Crystals of space group R3 that contain oxygen: mean nearest-neighbour distance and formation energy

The table below lists the calculated mean nearest-neighbour distance and formation energy of 13 crystals of space group R3 that contain oxygen. All values were obtained with PBEsol in VASP 6.6.1.

```
crystal,mean nearest-neighbour distance (Å),formation energy (eV/atom)
NiCu2WO6,1.93,-1.1733
LaAlGa2O6,1.97,-2.5688
KLiTaNbO6,2.00,-2.6672
MgCuGeSnO6,1.96,-1.6951
Li2Nb2Se3O3,2.17,-1.5154
Nb2PbO6,1.97,-2.4801
Na2ZrMoO6,2.02,-2.4758
Li2NbVO6,1.86,-2.5247
LiTa2AgO6,2.00,-2.4016
Sc4AlGa3O12,1.98,-2.8914
Sc3Al4GaO12,1.91,-3.1445
GaFe2BiO6,1.97,-1.3630
Li7BiO6,1.93,-1.7445
```

Knowing the formation energy of one of these crystals says little about its mean nearest-neighbour distance. The mean nearest-neighbour distance ranges from 1.86 Å for Li2NbVO6 to 2.17 Å for Li2Nb2Se3O3.